# Distance to the site's neighbours, maximum gap near the Fermi level and change in volume per atom across point defects in crystals that contain tellurium

We ran rVV10 in the unnamed code on 13 point defects in crystals that contain tellurium. What came out is the distance to the site's neighbours, maximum gap near the Fermi level and change in volume per atom you see in the table.

| crystal | crystal structure | defect | mean distance to neighbours (Å) | max. gap near the Fermi level (eV) | change in volume (%) |
|---|---|---|---|---|---|
| BiSbTeSe2 | R3m | I-doped, cell of 35 atoms | 3.40 | 0.3 | 1.18 |
| Bi2Sb2Te5S | Cm | Pb-doped, cell of 30 atoms | 3.25 | 0.2 | 0.32 |
| Ge2Sb2Te5 | P-3m1 | In-doped, cell of 36 atoms | 3.13 | 0.2 | 0.45 |
| Bi4Sb2Te8S | C2/m | Mg-doped, cell of 30 atoms | 2.96 | 0.3 | -1.82 |
| GeSnBi4Te8 | C2/m | P-doped, cell of 28 atoms | 2.78 | 0.4 | -2.22 |
| W4Te3Se5 | Pm | V-doped, cell of 24 atoms | 2.59 | 0.6 | -0.45 |
| Ga4Te3S | Cm | Zn-doped, cell of 32 atoms | 2.61 | 0.4 | -0.80 |
| GeBi2Te4 | R3m | 25% As | 3.06 | 0.3 | -8.22 |
| GeAs2Te4 | R-3m | 25% Bi | 3.19 | 0.2 | 3.79 |
| Ge4TeSeS2 | Pm | 25% N | 1.96 | 0.7 | -3.19 |
| WMoTe4 | P-6m2 | As-doped, cell of 24 atoms | 2.57 | 0.4 | -1.79 |
| Sn2Sb2Te4S | P-3m1 | Hg-doped, cell of 36 atoms | 3.19 | 0.3 | -0.90 |
| GeSb2Te4 | R3m | Na-doped, cell of 28 atoms | 3.16 | 0.3 | -1.45 |

- The distance to the site's neighbours runs from 1.96 Å for Ge4TeSeS2 with 25% N up to 3.40 Å for I-doped BiSbTeSe2.
- The maximum gap near the Fermi level and the distance to the site's neighbours mostly pull in opposite directions. The crystals with the larger maximum gap near the Fermi level tend to have the smaller distance to the site's neighbours.
- But look at I-doped BiSbTeSe2 and In-doped Ge2Sb2Te5. I-doped BiSbTeSe2 has the larger maximum gap near the Fermi level, 0.3 eV against 0.2 eV. Yet its distance to the site's neighbours is larger: 3.40 Å against 3.13 Å.
- Mean distance to the site's neighbours: 3.18 Å for the 6 crystals that contain antimony, 2.68 Å for the others.